The table lists elastic constant C13, volume per atom and Debye temperature for 6 crystals of 5 elements, calculated with SevenNet-l3i5 in SevenNet 0.13.0.

```
crystal	structure	C13 (GPa)	volume per atom (Å³)	elastic Debye temperature (K)
LaScTiAlO6	R3	98.2	11.66	525.93
MgZnGeSnO6	R3	61.6	11.07	476.79
Na2Ca6BiSbO12	R-3	41.6	13.94	424.36
ScHfTiCuO6	R3	84.3	11.76	422.99
Sr2Ti2P2OF2	I4/mmm	47.5	17.44	391.27
TaNb3Ge4Sn2Sb2	I4mm	70.6	19.08	323.46
```

TaNb3Ge4Sn2Sb2 has the largest volume per atom in the table, 19.08 Å³. The smallest volume per atom, 11.07 Å³, belongs to MgZnGeSnO6. In most cases, the volume per atom decreases as the Debye temperature increases. One exception is LaScTiAlO6 compared with MgZnGeSnO6: its Debye temperature is higher (525.93 K against 476.79 K), but its volume per atom is larger (11.66 Å³ against 11.07 Å³).